### Calculated mean nearest-neighbour distance and band gap of crystals that contain magnesium

Table 1 lists the mean nearest-neighbour distance and band gap of 9 crystals that contain magnesium. I calculated all values with r2SCAN+rVV10 in VASP.

| crystal | mean nearest-neighbour distance (Å) | band gap (eV) |
|---|---|---|
| Lu2MgO4 (I4/mmm) | 1.998 | 3.873 |
| MgSiN2 (R3m) | 1.778 | 2.111 |
| Mg2C3 (Pnnm) | 1.669 | 1.931 |
| MgCd2Te3 (I-4m2) | 2.804 | 1.705 |
| MgSnS2 (P4mm) | 2.534 | 0.918 |
| MgCdHgTe3 (P3m1) | 2.808 | 0.675 |
| MgGeN2 (P3m1) | 1.879 | 0.572 |
| Lu2MgIn (Heusler) | 3.166 | 0.000 |
| MgSnTe2 (P4/mmm) | 3.073 | 0.000 |

Crystals with a larger mean nearest-neighbour distance tend to have a smaller band gap, although the trend is not strict. I find a departure from this tendency in MgCd2Te3 and MgGeN2. The mean nearest-neighbour distance is 2.804 Å for MgCd2Te3 and 1.879 Å for MgGeN2, so it is larger for MgCd2Te3, yet the band gap of MgCd2Te3, 1.705 eV, is larger than the 0.572 eV of MgGeN2.